Young's modulus, elastic constant C33, mean nearest-neighbour distance and minimum optical phonon frequency across crystals that contain phosphorus, calculated values

The table below lists the Young's modulus, elastic constant C33, mean nearest-neighbour distance and minimum optical phonon frequency of 15 crystals that contain phosphorus, which I calculated with LDA in SIESTA.

| crystal | structure | Young's modulus (GPa) | C33 (GPa) | mean nearest-neighbour distance (Å) | min. optical phonon at Γ (cm⁻¹) |
|---|---|---|---|---|---|
| B2PN | P-4m2 | 509 | 521 | 1.719 | 407.6 |
| AgPO3 | R-3 | 164 | 253 | 1.827 | 98.0 |
| GaBP2 | P-4m2 | 211 | 236 | 2.098 | 167.6 |
| WPI | P-6m2 | 135 | 184 | 2.611 | 38.5 |
| MgAgP | P-62m | 82 | 151 | 2.594 | 71.2 |
| MgAuP | P-62m | 42 | 142 | 2.571 | −57.7 |
| In2AsP | R3m | 79 | 119 | 2.560 | 46.5 |
| Mg2ZnAsP | P3m1 | 95 | 118 | 2.560 | 128.0 |
| MgHg2AsP | P3m1 | 44 | 104 | 2.683 | 47.8 |
| Mg2HgAsP | P3m1 | 69 | 103 | 2.656 | 95.3 |
| In3As2P | I-4m2 | 77 | 89 | 2.586 | 50.7 |
| In3CuP2Te2 | P-4m2 | 69 | 86 | 2.540 | 41.4 |
| WPCl | P-6m2 | 108 | 75 | 2.484 | 32.8 |
| Zn2PBr | P3m1 | 42 | 64 | 2.341 | 38.8 |
| Mg2PI | P3m1 | 24 | 37 | 2.539 | 51.2 |

I find the highest Young's modulus for B2PN, 509 GPa, and the lowest Young's modulus for Mg2PI, 24 GPa. Sorting the table by elastic constant C33 puts most crystals in a similar order by Young's modulus, so a higher elastic constant C33 usually means a higher Young's modulus. Not every crystal fits. Compared with WPCl, MgAuP has a higher elastic constant C33 (142 GPa versus 75 GPa) but a lower Young's modulus (42 GPa versus 108 GPa).

In the phonon table below, I list imaginary frequencies as negative numbers. Any negative entry means the structure is not stable in this form.